For 16 crystals that contain cobalt I calculated the volume per atom and density of states near the Fermi level with optB86b-vdW in VASP. The results are in the table that follows.

```
crystal,volume per atom (Å³),DOS within 0.2 eV of the Fermi level (states/eV per atom)
CoPtSiGe (Pmn2_1),14.22,0.23
CoPd3Si3Ge (Pm),14.34,0.29
CoIr2Si6 (P-3m1),14.62,0.33
Co2Ni2Si3Ge (Pm),12.21,0.38
CoW2 (Fmmm),13.98,0.57
Ti3Co3Si2Ge (P-62m),13.09,0.76
Ti3Co3Si2Sn (P-62m),13.96,0.76
Ti3Co3Si2Pb (P-62m),14.30,0.77
CoRuMo2 (P4/mmm),13.64,0.95
TiCo6Mo (P-6m2),11.19,0.96
Mn3GaCo3Sn (P4mm),12.55,1.06
TiCo (CsCl type),12.83,1.19
Cr2GaCo (Heusler),12.35,1.22
CdCo (WC type),15.23,1.32
Cr2TlCo (Heusler),15.03,1.56
MnFeCo6 (P4/mmm),10.53,1.61
```

Knowing the density of states near the Fermi level of a crystal in this set tells me little about its volume per atom. The series Ti3Co3Si2Ge 13.09 Å³, Ti3Co3Si2Sn 13.96 Å³, Ti3Co3Si2Pb 14.30 Å³ changes one element down a group of the periodic table, and each step raises the volume per atom.